## Maximum gap near the Fermi level and distance to the site's neighbours for point defects in crystals that contain tellurium

Below you will find 17 point defects in crystals that contain tellurium, each with its maximum gap near the Fermi level and distance to the site's neighbours. These numbers were calculated, not measured: the method is PBEsol, and the program is VASP.

```
crystal     crystal structure                                                              defect  max. gap near the Fermi level (eV)  mean distance to neighbours (Å)
NaLiGeTeO6                 R3                                           V-doped, cell of 40 atoms                                 2.3                           1.9280
LiInTe2                 I-42d                                          Ga-doped, cell of 32 atoms                                 1.5                           2.6296
Ga4Te2SeS                   –                                                     6.25% Ge, sheet                                 1.3                           2.5406
WTe2                        –                                   Se-doped, sheet, cell of 36 atoms                                 1.2                           2.5309
ZnTe              zinc blende                                          Ag-doped, cell of 32 atoms                                 1.1                           2.6987
MgCdTe2                  P3m1                                           S-doped, cell of 36 atoms                                 1.0                           2.5537
Zn5TeSe2S2              I-4m2                                                              10% Al                                 1.0                           2.3102
Sb4AsTe4Br                  –                                                       25% Mg, sheet                                 0.7                           2.9920
PbPTe3                      –                                    S-doped, sheet, cell of 30 atoms                                 0.6                           2.6398
Mg3TeC                  Pm-3m                                          Bi-doped, cell of 40 atoms                                 0.6                           3.1302
ZnCdTe2                   R3m  Al-doped, −3% biaxial strain in the (0001) plane, cell of 28 atoms                                 0.5                           2.6504
ZnCd2Te3                I-4m2                                          Ga-doped, cell of 30 atoms                                 0.5                           2.7811
GaAgTe2                 I-42d                                          Al-doped, cell of 32 atoms                                 0.4                           2.6344
GeSnSb4Te8                  –                                   Bi-doped, sheet, cell of 28 atoms                                 0.4                           3.0740
GeSnTeSe                  R3m                                          Sb-doped, cell of 28 atoms                                 0.3                           2.7925
Cd5Te4S                   R3m                                           I-doped, cell of 30 atoms                                 0.3                           3.0218
Cd2TeSe                 P-4m2                                                            12.5% Sb                                 0.2                           2.7492
```

The largest maximum gap near the Fermi level belongs to V-doped NaLiGeTeO6 (2.3 eV), and the smallest to Cd2TeSe with 12.5% Sb (0.2 eV). There is a tendency here: a larger maximum gap near the Fermi level usually goes along with a smaller distance to the site's neighbours. The trend is not followed by Bi-doped Mg3TeC and Cd2TeSe with 12.5% Sb. The maximum gap near the Fermi level of Bi-doped Mg3TeC is larger (0.6 eV, against 0.2 eV for Cd2TeSe with 12.5% Sb), while the distance to the site's neighbours of Bi-doped Mg3TeC, at 3.1302 Å, is larger than the 2.7492 Å of Cd2TeSe with 12.5% Sb.